For 8 crystals that contain arsenic, this entry gives estimated Vickers hardness, Poisson's ratio and density as obtained from PET-MAD-S 1.6+D3(BJ) calculations in UPET.

| crystal | estimated Vickers hardness (GPa) | Poisson's ratio | density (g/cm³) |
|---|---|---|---|
| Al4As3P (P-43m) | 6.4 | 0.257 | 3.43 |
| Al6As5P (P3m1) | 6.2 | 0.262 | 3.54 |
| Al4GaAs5 (Imm2) | 6.1 | 0.257 | 4.07 |
| AlIn2As2P (Cm) | 4.8 | 0.292 | 4.81 |
| AlGa2Sb2As (Imm2) | 5.1 | 0.256 | 5.07 |
| Ga3SbAsP (Imm2) | 6.1 | 0.242 | 5.16 |
| Ga4SbAs2P (Cm) | 6.0 | 0.244 | 5.20 |
| AlGa3In3As7 (R3m) | 4.9 | 0.276 | 5.28 |

Between AlIn2As2P, at 4.8 GPa, and Al4As3P, at 6.4 GPa, lie all other estimated Vickers hardnesses of the table. In most cases, a crystal whose estimated Vickers hardness is higher has a lower density. Ga4SbAs2P runs against this tendency: its estimated Vickers hardness of 6.0 GPa is higher than that of AlIn2As2P (4.8 GPa), yet its density, 5.20 g/cm³, is higher than the 4.81 g/cm³ of AlIn2As2P.

Whether each of these crystals can actually be made is not shown by such calculations. Some of them exist only on paper.